The table lists 19 crystals with the zinc-blende structure with their band gap and lattice parameter a. All values were calculated with r2SCAN in VASP.

| crystal | band gap (eV) | a (Å) |
|---|---|---|
| BeTe | 2.4 | 5.67 |
| CsH | 3.1 | 6.99 |
| ZnS | 2.7 | 5.39 |
| BiTe | 0.0 | 7.21 |
| GaSb | 0.4 | 6.13 |
| AlP | 1.9 | 5.47 |
| InP | 1.0 | 5.90 |
| SnSe | 0.2 | 6.72 |
| CdS | 1.5 | 5.89 |
| GaIn | 0.0 | 6.23 |
| NiGe | 0.0 | 5.27 |
| AgCl | 1.6 | 5.99 |
| MnAs | 0.0 | 5.72 |
| PbO | 0.7 | 5.60 |
| TiSi | 0.3 | 5.80 |
| NaF | 6.3 | 5.07 |
| TiCo | 0.0 | 5.27 |
| ScB | 0.0 | 5.38 |
| HfB | 0.0 | 5.23 |

At the top of the range in lattice parameter a is BiTe, with 7.21 Å. At the bottom is NaF, with 5.07 Å. No clear link between the lattice parameter a and the band gap appears in these results.